## A table of density of states near the Fermi level and work function for sheets that contain titanium

The table lists the density of states near the Fermi level and work function of 9 sheets that contain titanium. All values were calculated with rVV10 in the unnamed plane-wave code.

| crystal | form | DOS within 0.2 eV of the Fermi level (states/eV per atom) | work function (eV) |
|---|---|---|---|
| Zr2TiWTe8 | single layer | 0.68 | 4.82 |
| HfTiSe4 | single layer | 0.22 | 5.42 |
| Ti2TaSe6 | 2 layers | 0.48 | 5.18 |
| HfTi2Se6 | single layer | 0.31 | 5.38 |
| TiSnSe4 | 4 layers | 0.33 | 5.85 |
| TiNbSe | 2 layers | 0.66 | 4.50 |
| Ti2PbBiO6 | single layer | 0.69 | 2.38 |
| TiVP2Te6 | single layer | 0.62 | 4.55 |
| Zr2TiTe6 | 2 layers | 0.35 | 5.04 |

The density of states near the Fermi level mostly goes down as the work function goes up. Zr2TiWTe8 and TiNbSe run the other way. The work function of Zr2TiWTe8, at 4.82 eV, is larger than the 4.50 eV of TiNbSe, yet the density of states near the Fermi level of Zr2TiWTe8 is higher, at 0.68 states/eV per atom against 0.66 states/eV per atom.